**The surface energy, maximum atomic spin moment and work function of films with (001) faces**

Here we turn to 13 films with (001) faces. Their surface energy, maximum atomic spin moment and work function, as calculated with PBE in Quantum ESPRESSO 7.5, are listed in the table that follows.

| crystal | crystal structure | film | surface energy (J/m²) | max. spin moment of an atom (μB) | work function (eV) |
|---|---|---|---|---|---|
| Cs2Mo(001) | Pnma | 12.6 Å | 0.1 | 4.53 | 2.00 |
| VO2(001) | C2/m | 12.3 Å | 0.4 | 0.93 | 4.74 |
| CoSe2(001) | Pa-3 | 8.8 Å | 0.4 | 0.69 | 4.64 |
| Co3Se4(001) | C2/m | 16.1 Å | 1.0 | 0.92 | 5.02 |
| CoCu2(001) | I4/mmm | 22.5 Å | 1.5 | 1.73 | 4.56 |
| Ni3Pd2(001) | Immm | 13.5 Å | 1.6 | 0.85 | 4.64 |
| CrMoSiGe(001) | P2_1 | 4.8 Å | 1.6 | 1.78 | 4.48 |
| Co3Cu2(001) | Immm | 6.3 Å | 1.7 | 1.83 | 4.49 |
| MnSi(001) | P2_13 | 4.5 Å | 2.0 | 2.74 | 4.43 |
| FeCo(001) | Imma | 8.1 Å | 2.3 | 2.90 | 4.87 |
| Fe2MoB4(001) | Immm | 12.6 Å | 2.4 | 1.71 | 4.50 |
| Fe(001) | bcc | 8.5 Å | 2.4 | 3.00 | 3.95 |
| Co4Ir(001) | C2/m | 5.4 Å | 2.6 | 1.89 | 4.40 |

The maximum atomic spin moment is largest for Cs2Mo(001), where it reaches 4.53 μB, and smallest for CoSe2(001), where it comes to 0.69 μB. On the whole, crystals with a larger maximum atomic spin moment tend to have a smaller work function, although the trend is not without exceptions. The tendency does not hold for FeCo(001) and Fe2MoB4(001). With a larger maximum atomic spin moment (2.90 μB against 1.71 μB), FeCo(001) still has a larger work function (4.87 eV against 4.50 eV).